Here we look at 8 crystals that contain indium. For each one, the table gives the bulk modulus and band gap, calculated with r2SCAN using VASP 6.6.1.

| crystal | structure | bulk modulus (GPa) | band gap (eV) |
|---|---|---|---|
| In2CdSe4 | I-4 | 30.12 | 1.45 |
| MnIn2 | P4/mmm | 48.78 | 0.00 |
| Al2In2BiAs3 | Pm | 58.04 | 0.31 |
| GaInS2 | P4/mmm | 69.16 | 0.00 |
| AlIn2AsP2 | Cm | 71.07 | 1.39 |
| InN | zinc blende | 139.19 | 0.00 |
| Sc3InN4 | R-3m | 204.15 | 1.04 |
| AlInB2N4 | P-4m2 | 247.69 | 2.22 |

If we pick out the 3 crystals that contain aluminium, their mean band gap comes to 1.31 eV. The others have a mean band gap of 0.50 eV. If we compare the band gap with the bulk modulus, no clear pattern appears. Knowing one of them here does not tell us much about the other.